**Distance to the site's neighbours and change in volume per atom, point defects in crystals that contain antimony**

Listed below are 9 point defects in crystals that contain antimony. Their distance to the site's neighbours and change in volume per atom were calculated in UPET with PET-MAD-S 1.6.

```
crystal      crystal structure                                                                 defect  mean distance to neighbours (Å)  change in volume (%)
InAlSb2                    R3m  Ge-doped, +0.75% biaxial strain in the (0001) plane, cell of 28 atoms                             2.73                   0.1
In4SbAs2P                 P3m1                                             Sn-doped, cell of 32 atoms                             2.74                   1.9
GaInSbAs                   R3m    P-doped, +1.5% biaxial strain in the (0001) plane, cell of 28 atoms                             2.54                  -0.3
AlGa2In2Sb5                 Cm                                             Hg-doped, cell of 30 atoms                             2.78                  -0.4
AlGa2SbAs2                  Cm                                                                 25% Ge                             2.43                   0.1
CdAgSb            half-Heusler                                             Sn-doped, cell of 24 atoms                             2.85                  -0.3
AlGa4In2Sb7                R3m                                                               14.3% Se                             2.65                  -1.5
Cs3Sb2Cl9                 P321                                             Se-doped, cell of 28 atoms                             2.66                  -1.0
GaIn2Sb3                  Imm2                                             As-doped, cell of 30 atoms                             2.61                  -1.5
```

Sn-doped CdAgSb tops the table in distance to the site's neighbours with 2.85 Å, and AlGa2SbAs2 with 25% Ge comes last with 2.43 Å. Distance to the site's neighbours and change in volume per atom show no clear relation in this table. Distance to the site's neighbours hardly separates Ge-doped InAlSb2 and Sn-doped In4SbAs2P (2.73 Å, 2.74 Å), but change in volume per atom does (0.1 %, 1.9 %).